For 7 crystals of three elements, the band gaps were calculated with HSE06 in VASP 6.6.1. The values are given below. Geometries: relaxed earlier with r2SCAN. Values of mean atomic mass follow directly from the chemical formula.

| crystal | structure | band gap (eV) | mean atomic mass (u) |
|---|---|---|---|
| AuSbS2 | R3m | 0.8 | 95.7 |
| Ni3Pb2S2 | R-3m | 0.0 | 93.5 |
| ZnBeTe2 | P3m1 | 2.6 | 82.4 |
| Nb2WO6 | P4_2/mnm | 0.0 | 51.7 |
| TiNb3Al12 | Im-3m | 0.0 | 40.6 |
| Ge5Te3Se2 | R-3m | 0.5 | 90.4 |
| NbGaO4 | C2/m | 5.1 | 37.8 |

No clear relation between the mean atomic mass and the band gap is seen in this table.